## Crystals of four elements: effective electron mass, band gap and effective hole mass

Here we compare 11 crystals of four elements. We calculate their effective electron mass, band gap and effective hole mass with TASK, using GPAW. All structures here are relaxed beforehand with PBE. Unlike the other columns, the mean atomic mass is not a calculated result but follows from the formula. These calculations do not show which of the crystals can actually be made, and some are known only on paper.

| crystal | electron mass (mₑ) | band gap (eV) | mean atomic mass (u) | hole mass (mₑ) |
|---|---|---|---|---|
| HfSi2SnO8 (P-1) | 0.48 | 4.2 | 40.1 | 1.81 |
| CaHgSnSe3 (P-6) | 1.28 | 1.1 | 99.4 | 0.92 |
| Ti2NiPtSi2 (P-4m2) | 1.02 | 0.7 | 67.6 | 0.80 |
| Ti4Ni3PtSi4 (P-43m) | 0.89 | 0.6 | 56.2 | 0.76 |
| Ti4NiPt3Si4 (P-43m) | 1.26 | 1.0 | 79.0 | 0.72 |
| ZrHfPb2O6 (P4mm) | 0.36 | 3.6 | 78.0 | 0.72 |
| Zn2CdSeS2 (P3m1) | 0.22 | 2.0 | 64.4 | 0.56 |
| CaHgPbSe3 (P-6) | 0.64 | 0.8 | 114.1 | 0.52 |
| Cd6TeSe2S3 (P3m1) | 0.18 | 1.1 | 88.0 | 0.41 |
| Zn2HgSeS2 (P3m1) | 0.16 | 0.7 | 79.1 | 0.39 |
| Zn2SiGeP4 (I-4) | 0.46 | 1.7 | 44.4 | 0.32 |

- We find the largest effective hole mass for HfSi2SnO8, at 1.81 mₑ, and the smallest effective hole mass for Zn2SiGeP4, at 0.32 mₑ.
- Crystals with a larger effective hole mass mostly have a larger effective electron mass as well.
- The tendency fails for HfSi2SnO8 against Ti4NiPt3Si4: the effective hole mass of HfSi2SnO8 is larger (1.81 mₑ versus 0.72 mₑ), and still its effective electron mass is smaller (0.48 mₑ versus 1.26 mₑ).
- Another exception appears when we compare ZrHfPb2O6 with CaHgPbSe3. Although ZrHfPb2O6 shows the larger effective hole mass (0.72 mₑ against 0.52 mₑ for CaHgPbSe3), its effective electron mass is smaller, with 0.36 mₑ against 0.64 mₑ.
- If we take the 3 crystals that contain zinc, their effective hole mass averages 0.42 mₑ. The rest average 0.83 mₑ.